Computed density of states near the Fermi level and distance to the site's neighbours for point defects in crystals that contain carbon

For 13 point defects in crystals that contain carbon, the density of states near the Fermi level and distance to the site's neighbours given below were calculated with PBEsol in GPAW 26.7.0.

```
crystal	crystal structure	defect	DOS within 0.4 eV of the Fermi level (states/eV per atom)	mean distance to neighbours (Å)
YCI	–	25% N, sheet	0.182	1.338
TaSiC2	P3m1	12.5% V	0.268	1.950
Si3Ge3Sn2C2	R3m	Sb-doped, cell of 30 atoms	0.211	2.197
V2InC	P6_3/mmc	12.5% Cl, +1.5% biaxial strain in the (0001) plane	0.701	2.203
TaNb3C4	Pm-3m	W-doped, cell of 32 atoms	0.352	2.207
TiNbAlC	P-3m1	Hf-doped, cell of 32 atoms	0.346	2.218
Si3C	P-4m2	3.33% P, +1.2% biaxial strain in the (001) plane	0.105	2.260
Hf3Ta2C5	Immm	20% B	0.226	2.297
HfTaNb2C4	Cmmm	25% O	0.299	2.331
Si2GeC	Cmm2	25% As	0.146	2.368
Nb2CN	Imm2	25% S	0.454	2.369
Ta2Nb2CN3	Cm	25% Bi	0.349	2.409
Si3Ge7C6	Cm	16.7% P	0.168	2.418
```

The density of states near the Fermi level ranges from 0.105 states/eV per atom for Si3C with 3.33% P to 0.701 states/eV per atom for V2InC with 12.5% Cl. Between the density of states near the Fermi level and the distance to the site's neighbours of these crystals there is no clear connection. The 5 crystals that contain silicon have a mean density of states near the Fermi level of 0.180 states/eV per atom, the others one of 0.364 states/eV per atom.